### Table of ionisation energy, mean nearest-neighbour distance, surface energy and minimum direct gap: films that contain silicon

VASP calculations with PBEsol gave the ionisation energy, mean nearest-neighbour distance, surface energy and minimum direct gap of the 14 films that contain silicon set out in the table.

| crystal | crystal structure | film | ionisation energy (eV) | mean nearest-neighbour distance (Å) | surface energy (J/m²) | minimum direct gap (eV) |
|---|---|---|---|---|---|---|
| Si2GeC(100) | Pmn2_1 | 6.8 Å | 4.896 | 1.9754 | 1.26 | 0.756 |
| Si7C(11-20) | R3m | 3.7 Å | 5.175 | 2.1010 | 0.87 | 0.742 |
| SiGeO4(001) | P-42_1m | 16.7 Å | 6.344 | 1.7972 | 2.60 | 1.011 |
| MgSiN2(100) | Pna2_1 | 7.9 Å | 4.839 | 1.7658 | 2.01 | 2.268 |
| ZnSiP2(11-20) | P3m1 | 7.5 Å | 5.184 | 2.2235 | 0.60 | 0.949 |
| SiO2(010) | Pna2_1 | 14.1 Å | 8.015 | 1.6027 | 2.03 | 3.803 |
| BSi2As(110) | I-42d | 3.6 Å | 4.828 | 2.0025 | 1.27 | 0.542 |
| Mg2Si(111) | antifluorite | 18.3 Å | 3.305 | 2.7154 | 0.67 | 1.077 |
| Zn2SiO4(110) | I-42d | 9.9 Å | 7.729 | 1.7085 | 1.00 | 2.270 |
| Al2Ga2SiO8(001) | C2/m | 7.4 Å | 6.679 | 1.8001 | 1.58 | 1.673 |
| Ga2SiGeO7(010) | Cm | 4.1 Å | 6.405 | 1.7559 | 1.42 | 1.800 |
| CuSi2N3(110) | Cmc2_1 | 14.2 Å | 4.707 | 1.7448 | 1.60 | 2.161 |
| SnSiO4(110) | C222_1 | 5.1 Å | 8.259 | 1.7085 | 0.38 | 2.923 |
| HfSiC2(11-20) | P3m1 | 8.3 Å | 4.022 | 1.9386 | 1.65 | 1.067 |

Of the crystals listed, SiO2(010) has the largest minimum direct gap, at 3.803 eV, whilst BSi2As(110) has the smallest, at 0.542 eV. Taken across the table, the crystals with the larger minimum direct gap mostly show the smaller mean nearest-neighbour distance. Compare Mg2Si(111) and Si2GeC(100). Although Mg2Si(111) has the larger minimum direct gap (1.077 eV, with 0.756 eV for Si2GeC(100)), its mean nearest-neighbour distance is larger, at 2.7154 Å against 1.9754 Å. Although the minimum direct gap of Mg2Si(111) (1.077 eV) is close to that of HfSiC2(11-20) (1.067 eV), the mean nearest-neighbour distance is quite different, 2.7154 Å for Mg2Si(111) and 1.9386 Å for HfSiC2(11-20).